### Minimum direct gap, electron affinity, mean nearest-neighbour distance and ionisation energy across films with (010) faces

We ran PBE+D4 in CP2K on 6 films with (010) faces. What came out is the minimum direct gap, electron affinity, mean nearest-neighbour distance and ionisation energy you see in the table.

| crystal | crystal structure | film | minimum direct gap (eV) | electron affinity (eV) | mean nearest-neighbour distance (Å) | ionisation energy (eV) |
|---|---|---|---|---|---|---|
| Al2GaAs3(010) | Imm2 | 18.1 Å | 1.57 | 4.0 | 2.45 | 5.04 |
| Cd2AsP(010) | – | 8 Å, P at the surface | 0.68 | 3.9 | 2.47 | 4.58 |
| CdAs(010) | – | 8 Å, As at the surface | 0.69 | 3.7 | 2.57 | 4.37 |
| In3SbP2(010) | Imm2 | 13.1 Å | 0.43 | 4.2 | 2.60 | 4.58 |
| Cd2SbAs(010) | – | 8 Å, Sb at the surface | 0.69 | 3.7 | 2.66 | 4.19 |
| Cd2BiAs(010) | – | 8 Å, Bi at the surface | 0.44 | 3.7 | 2.74 | 4.02 |

The ionisation energy and the mean nearest-neighbour distance mostly pull in opposite directions. The crystals with the higher ionisation energy tend to have the smaller mean nearest-neighbour distance. But look at In3SbP2(010) and CdAs(010). In3SbP2(010) has the higher ionisation energy, 4.58 eV against 4.37 eV. Yet its mean nearest-neighbour distance is larger: 2.60 Å against 2.57 Å.